Below are the band gap, electron affinity and ionisation energy of 7 films with (110) faces, each calculated with HSE06 using VASP. The geometries come from an earlier relaxation with r2SCAN.

| crystal | crystal structure | film | band gap (eV) | electron affinity (eV) | ionisation energy (eV) |
|---|---|---|---|---|---|
| SrCaPCl(110) | P4/mmm | 6.1 Å | 2.02 | 2.0 | 4.0 |
| ScAlN2(110) | P4/mmm | 10.7 Å | 2.51 | 1.7 | 4.3 |
| SnTe(110) | rock salt | 4.5 Å | 1.36 | 3.5 | 4.9 |
| InSb(110) | zinc blende | 7.0 Å | 0.81 | 4.2 | 5.0 |
| AlN(110) | zinc blende | 12.4 Å | 3.99 | 2.5 | 6.5 |
| CuPN2(110) | I-42d | 9.3 Å | 3.00 | 3.6 | 6.6 |
| Ag2O3(110) | Fdd2 | 16.2 Å | 0.90 | 6.1 | 7.0 |

I find the highest ionisation energy for Ag2O3(110) (7.0 eV) and the lowest for SrCaPCl(110) (4.0 eV). The electron affinity and the ionisation energy tend to rise together in this table. Compare SrCaPCl(110) with ScAlN2(110): SrCaPCl(110) has the larger electron affinity (2.0 eV versus 1.7 eV), but an ionisation energy (4.0 eV) that is lower than that of ScAlN2(110) (4.3 eV).